### Elastic constant C33, elastic constant C44, Poisson's ratio and Young's modulus of crystals of three elements

Each row is one of 11 crystals of three elements. The elastic constant C33, elastic constant C44, Poisson's ratio and Young's modulus come from calculations with PET-OMat-S. The program was UPET.

```
crystal   structure  C33 (GPa)  C44 (GPa)  Poisson's ratio  Young's modulus (GPa)
TaW6Mo         R-3m        428        132             0.31                  323.0
Al6PN5         P3m1        311         87             0.25                  226.6
InPt5Pb      P4/mmm        204         50             0.36                  127.8
Nb2SiC         R-3m        207         26             0.40                  102.6
CoNiGe4        R-3m        162         37             0.38                   91.4
Ga2AsP         R-3m        106         39             0.33                   80.1
Zn5Te2S3      I-4m2         76         36             0.29                   70.1
LaZnPt2      P4/mmm        208         25             0.40                   64.4
GaTlTe2      I4/mcm         53         10             0.27                   27.6
CuSbS2         R-3m         95         12             0.44                   25.3
CaLi9Co2     P6/mmm         31          6             0.30                   23.8
```

CuSbS2 has the highest Poisson's ratio in the table, at 0.44. Al6PN5 has the lowest Poisson's ratio, at 0.25. These crystals show no clear relation between Poisson's ratio and elastic constant C44.